Below are 15 films that contain silicon with their work function and density of states near the Fermi level. The values were calculated with r2SCAN+SOC, using the unnamed code. These values rest on structures relaxed with PBEsol.

```json
[
  {"crystal": "Pt4Si2GePb(100)", "crystal structure": "–", "film": "7 Å, Pb at the surface", "work function (eV)": 4.484, "DOS within 0.2 eV of the Fermi level (states/eV per atom)": 0.375},
  {"crystal": "Ta7Si2C5(11-20)", "crystal structure": "–", "film": "11 Å, Si at the surface", "work function (eV)": 4.856, "DOS within 0.2 eV of the Fermi level (states/eV per atom)": 0.671},
  {"crystal": "WSi2(001)", "crystal structure": "I4/mmm", "film": "7.8 Å", "work function (eV)": 4.616, "DOS within 0.2 eV of the Fermi level (states/eV per atom)": 0.489},
  {"crystal": "NiPtSi2(010)", "crystal structure": "Pmc2_1", "film": "11.6 Å", "work function (eV)": 4.718, "DOS within 0.2 eV of the Fermi level (states/eV per atom)": 0.462},
  {"crystal": "Ni4SiGe(100)", "crystal structure": "Pmn2_1", "film": "5.6 Å", "work function (eV)": 4.882, "DOS within 0.2 eV of the Fermi level (states/eV per atom)": 0.609},
  {"crystal": "WSiC2(11-20)", "crystal structure": "P6_3mc", "film": "7.7 Å", "work function (eV)": 4.659, "DOS within 0.2 eV of the Fermi level (states/eV per atom)": 0.413},
  {"crystal": "W2Si3Ge(010)", "crystal structure": "Cmmm", "film": "11.9 Å", "work function (eV)": 4.523, "DOS within 0.2 eV of the Fermi level (states/eV per atom)": 0.370},
  {"crystal": "PtIrSi2(001)", "crystal structure": "P2_1/m", "film": "18.1 Å", "work function (eV)": 4.798, "DOS within 0.2 eV of the Fermi level (states/eV per atom)": 0.211},
  {"crystal": "W3Si4Ge2(100)", "crystal structure": "C2/m", "film": "17.9 Å", "work function (eV)": 4.718, "DOS within 0.2 eV of the Fermi level (states/eV per atom)": 0.243},
  {"crystal": "W3Si5Ge(100)", "crystal structure": "Fmm2", "film": "9.1 Å", "work function (eV)": 4.337, "DOS within 0.2 eV of the Fermi level (states/eV per atom)": 0.462},
  {"crystal": "ZnSiSb2(11-20)", "crystal structure": "R3m", "film": "10.7 Å", "work function (eV)": 4.634, "DOS within 0.2 eV of the Fermi level (states/eV per atom)": 0.194},
  {"crystal": "LaPt2SiGe(010)", "crystal structure": "–", "film": "11 Å, La at the surface", "work function (eV)": 4.066, "DOS within 0.2 eV of the Fermi level (states/eV per atom)": 0.403},
  {"crystal": "TiNbSi4(110)", "crystal structure": "F222", "film": "6.2 Å", "work function (eV)": 4.203, "DOS within 0.2 eV of the Fermi level (states/eV per atom)": 0.568},
  {"crystal": "TaWSi4(010)", "crystal structure": "Cmmm", "film": "4.0 Å", "work function (eV)": 4.486, "DOS within 0.2 eV of the Fermi level (states/eV per atom)": 0.942},
  {"crystal": "VW2Si6(010)", "crystal structure": "C2/m", "film": "4.5 Å", "work function (eV)": 4.502, "DOS within 0.2 eV of the Fermi level (states/eV per atom)": 0.593}
]
```

The density of states near the Fermi level ranges from 0.194 states/eV per atom for ZnSiSb2(11-20) to 0.942 states/eV per atom for TaWSi4(010). Across these crystals, the work function says little about the density of states near the Fermi level. For TaWSi4(010) and VW2Si6(010), the work function hardly differs (4.486 eV, 4.502 eV), while the density of states near the Fermi level does (0.942 states/eV per atom, 0.593 states/eV per atom).